## Calculated band gaps of crystals that contain lanthanum

Table 1 gives calculated values of band gaps for 11 crystals that contain lanthanum. The calculations used r2SCAN+rVV10 and were run in the unnamed plane-wave code. The mean atomic mass is not a calculated result. It follows directly from the chemical formula.

```
crystal  structure  mean atomic mass (u)  band gap (eV)
La2PI2       P-3m1                 112.5            0.0
LaN      CsCl type                  76.5            0.0
LaTe     rock salt                 133.3            0.0
LaTiO2N         P1                  46.6            0.6
La2S3         Pnma                  74.8            1.3
LaN         P6_3mc                  76.5            1.4
La2O3         Ia-3                  65.2            3.8
LaGaO3        Imma                  51.3            4.2
LaAlO3        R-3c                  42.8            4.3
LaNbO4      I4_1/a                  49.3            4.7
LaF3      P6_3/mmc                  49.0            6.8
```

A mean band gap of 0.7 eV is found for the 3 crystals that contain nitrogen. The other crystals give a mean of 3.1 eV. Crystals with a larger band gap tend to have a lower mean atomic mass. One exception concerns La2O3 and LaTiO2N. Of the two, La2O3 has the larger band gap, at 3.8 eV compared with 0.6 eV. Its mean atomic mass of 65.2 u is nevertheless higher than the 46.6 u found for LaTiO2N. Another exception involves LaF3 and LaAlO3. Here LaF3 has a larger band gap, 6.8 eV versus 4.3 eV. Its mean atomic mass of 49.0 u is still higher than the 42.8 u of LaAlO3.